## Table of mean nearest-neighbour distance, band gap and effective electron mass, crystals of space group I4_1/amd

Calculated values (LDA, VASP 6.6.1) of the mean nearest-neighbour distance, band gap and effective electron mass are tabulated for 8 crystals of space group I4_1/amd.

| crystal | mean nearest-neighbour distance (Å) | band gap (eV) | electron mass (mₑ) |
|---|---|---|---|
| HfGeO4 | 1.82 | 4.0 | 0.46 |
| CdCu2O4 | 1.87 | 0.3 | 2.38 |
| YGaN2 | 2.03 | 1.5 | 0.41 |
| YAlN2 | 2.03 | 1.0 | 0.32 |
| ScInN2 | 2.21 | 1.7 | 0.33 |
| YInN2 | 2.28 | 1.4 | 0.20 |
| In2S3 | 2.49 | 0.9 | 0.15 |
| LiAgCl2 | 2.50 | 1.4 | 0.37 |

A larger effective electron mass tends to go with a smaller mean nearest-neighbour distance, though not in every case. Against the tendency, the mean nearest-neighbour distance of LiAgCl2 is larger than that of YAlN2 (2.50 Å against 2.03 Å), although LiAgCl2 has the larger effective electron mass (0.37 mₑ against 0.32 mₑ). Measured band gaps are usually larger than those calculated with LDA.